# Computed work function and density of states near the Fermi level for a set of films with (100) faces

Here we look at 6 films with (100) faces. For each of them the table gives the work function and density of states near the Fermi level, calculated with r2SCAN+rVV10 in the unnamed code. Before these calculations, the structures had been relaxed with another method, PBE.

\begin{tabular}{lrrrr}
\hline
crystal & crystal structure & film & work function (eV) & DOS within 0.2 eV of the Fermi level (states/eV per atom) \\
\hline
NiRu5(100) & Pmn2\_1 & 8.1 Å & 4.6 & 1.4 \\
ZrNiRuSi2(100) & I-4m2 & 7.7 Å & 4.6 & 0.7 \\
Co2NiSi6(100) & I4/mmm & 5.7 Å & 5.0 & 0.5 \\
ZnNiSn8(100) & C222 & 12.9 Å & 4.3 & 0.5 \\
HfSi(100) & Pnma & 6.9 Å & 2.9 & 0.4 \\
GaCoAgO3(100) & Pmn2\_1 & 4.0 Å & 4.2 & 0.3 \\
\hline
\end{tabular}

There is a tendency in the table for the work function to be larger where the density of states near the Fermi level is higher. An exception is NiRu5(100). Its density of states near the Fermi level (1.4 states/eV per atom) is higher than that of Co2NiSi6(100) (0.5 states/eV per atom), while its work function (4.6 eV) is smaller than that of Co2NiSi6(100) (5.0 eV). The work function ranges from 2.9 eV for HfSi(100) to 5.0 eV for Co2NiSi6(100).